Below are the minimum direct gap, effective hole mass and mean nearest-neighbour distance of 9 crystals that contain phosphorus. All values come from revTPSS calculations run in VASP.

| crystal | minimum direct gap (eV) | hole mass (mₑ) | mean nearest-neighbour distance (Å) |
|---|---|---|---|
| SiP2O7 (P6_3/m) | 6.2 | 1.86 | 1.5541 |
| Sc3BePS4 (P-43m) | 1.4 | 1.14 | 2.2955 |
| Cu3P (ReO3 type) | 0.4 | 0.70 | 2.1659 |
| Ag3P (ReO3 type) | 1.2 | 0.63 | 2.3744 |
| Ga2CuPS2 (I-4m2) | 0.5 | 0.33 | 2.3155 |
| AlInP2 (P-4m2) | 1.8 | 0.26 | 2.4270 |
| Al2InAsP2 (I-4m2) | 1.8 | 0.26 | 2.4278 |
| AlGaIn2P4 (I-4) | 1.6 | 0.23 | 2.4184 |
| GaInP2 (P-4m2) | 1.0 | 0.17 | 2.4270 |

Crystals with a larger effective hole mass mostly have a smaller mean nearest-neighbour distance. AlInP2 and AlGaIn2P4 go against this tendency. The effective hole mass of AlInP2 is larger (0.26 mₑ against 0.23 mₑ), yet its mean nearest-neighbour distance is larger: 2.4270 Å against 2.4184 Å. The largest mean nearest-neighbour distance in the table belongs to Al2InAsP2, at 2.4278 Å, and the smallest to SiP2O7, at 1.5541 Å.